### Density of states near the Fermi level, distance to the site's neighbours and substitution energy of point defects in crystals that contain niobium

For 13 point defects in crystals that contain niobium we calculated the density of states near the Fermi level, distance to the site's neighbours and substitution energy with PBEsol, using the unnamed plane-wave code, and the results are collected in the table below.

| crystal | crystal structure | defect | DOS within 0.4 eV of the Fermi level (states/eV per atom) | mean distance to neighbours (Å) | substitution energy (eV) |
|---|---|---|---|---|---|
| TaNb4N5 | P-6m2 | Ti-doped, cell of 40 atoms | 0.214 | 2.201 | -0.5 |
| Ta5NbN6 | Cm | Ru-doped, cell of 24 atoms | 0.231 | 2.289 | 4.5 |
| Nb3Se4 | P6_3/m | Br-doped, cell of 42 atoms | 0.392 | 2.746 | 1.0 |
| Ta3NbS8 | – | As-doped, sheet, cell of 36 atoms | 0.594 | 2.652 | 2.2 |
| ZrTaNb2N4 | P3m1 | V-doped, cell of 32 atoms | 0.274 | 2.155 | 0.4 |
| Ca3NbO4 | Pm-3m | Mg-doped, cell of 32 atoms | 0.385 | 2.182 | 0.9 |
| Nb3Au2 | I4/mmm | Ti-doped, cell of 25 atoms | 0.691 | 3.005 | 0.1 |
| NbO | Pm-3m | S-doped, cell of 24 atoms | 0.418 | 2.294 | 4.1 |
| NbN | NiAs type | Ga-doped, cell of 48 atoms | 0.251 | 2.256 | 3.8 |
| Nb2GaC | P6_3/mmc | Sn-doped, cell of 32 atoms | 0.411 | 2.999 | 0.3 |
| Nb5Si3 | P6_3/mcm | Ge-doped, cell of 32 atoms | 0.663 | 2.800 | 0.4 |
| NbAlCo2 | Heusler | Ge-doped, cell of 32 atoms | 0.555 | 2.553 | 0.6 |
| TaNb5N6 | Cm | Mo-doped, cell of 36 atoms | 0.194 | 2.171 | 1.8 |

The highest density of states near the Fermi level in the table belongs to Ti-doped Nb3Au2, at 0.691 states/eV per atom, while Mo-doped TaNb5N6 has the lowest, at 0.194 states/eV per atom. As a rule, though not in every case, the crystals with a larger distance to the site's neighbours are also those with a higher density of states near the Fermi level. A counterexample is Ti-doped TaNb4N5, whose distance to the site's neighbours (2.201 Å) is larger than that of V-doped ZrTaNb2N4 (2.155 Å) but whose density of states near the Fermi level (0.214 states/eV per atom) is lower than the value for V-doped ZrTaNb2N4 (0.274 states/eV per atom). Ti-doped Nb3Au2 and Sn-doped Nb2GaC have nearly the same distance to the site's neighbours (3.005 Å and 2.999 Å), yet their density of states near the Fermi level differs clearly, 0.691 states/eV per atom against 0.411 states/eV per atom. Taken as a group, the 5 crystals that contain nitrogen average 0.233 states/eV per atom in density of states near the Fermi level, against 0.514 states/eV per atom for all other entries.

Defect energies are given for neutral defects, with the pure elements as the source and sink of atoms.